We calculate the formation energy, minimum direct gap and mean nearest-neighbour distance of 16 crystals that contain caesium with LDA, using CP2K, and collect the results in the table below. The mean atomic mass is not a result of the calculations. It follows directly from the formula.

| crystal | structure | formation energy (eV/atom) | mean atomic mass (u) | minimum direct gap (eV) | mean nearest-neighbour distance (Å) |
|---|---|---|---|---|---|
| CsYCdN2 | P-4m2 | −0.59 | 72 | 1.3 | 2.47 |
| Cs2TiAg2Te4 | P4_2/mcm | −0.74 | 116 | 1.1 | 2.91 |
| CsAgO | I4/mmm | −0.89 | 86 | 1.4 | 2.32 |
| CsKMgS2 | P-4m2 | −0.91 | 52 | 2.2 | 2.85 |
| CsInSe2 | I4/mcm | −0.92 | 101 | 1.6 | 2.84 |
| Cs2GaInSe4 | I-42m | −0.92 | 96 | 1.8 | 2.71 |
| CsKSe | half-Heusler | −1.08 | 84 | 2.4 | 3.42 |
| Cs2Ge2Br3Cl3 | P-4m2 | −1.49 | 76 | 0.2 | 2.83 |
| CsLaTe2 | R-3m | −1.51 | 132 | 1.8 | 3.34 |
| CsPbBr3 | cubic perovskite | −1.56 | 116 | 1.3 | 3.12 |
| Cs2Ga2Br3Cl3 | Fmm2 | −1.59 | 75 | 1.4 | 2.71 |
| Cs2In2Br3Cl3 | Fmm2 | −1.62 | 84 | 1.3 | 2.85 |
| Cs2Al2Br3Cl3 | Fmm2 | −1.69 | 67 | 1.8 | 2.69 |
| Cs2CdCl2F2 | P4/mmm | −2.24 | 70 | 3.7 | 2.58 |
| Cs2ZrZn3F12 | R-3m | −3.02 | 43 | 3.6 | 2.08 |
| Cs2ZrF6 | P-3m1 | −3.64 | 52 | 7.0 | 2.22 |

As the mean atomic mass rises, the mean nearest-neighbour distance tends to rise too. Compare CsAgO and CsKMgS2: the mean atomic mass is 86 u for CsAgO and 52 u for CsKMgS2, while the mean nearest-neighbour distance is 2.32 Å and 2.85 Å. So CsAgO has the higher mean atomic mass but a smaller mean nearest-neighbour distance. Of all entries, CsKSe shows the largest mean nearest-neighbour distance (3.42 Å) and Cs2ZrZn3F12 the smallest (2.08 Å). Whether all of these crystals can be made is a question these calculations do not answer. Some exist only on paper.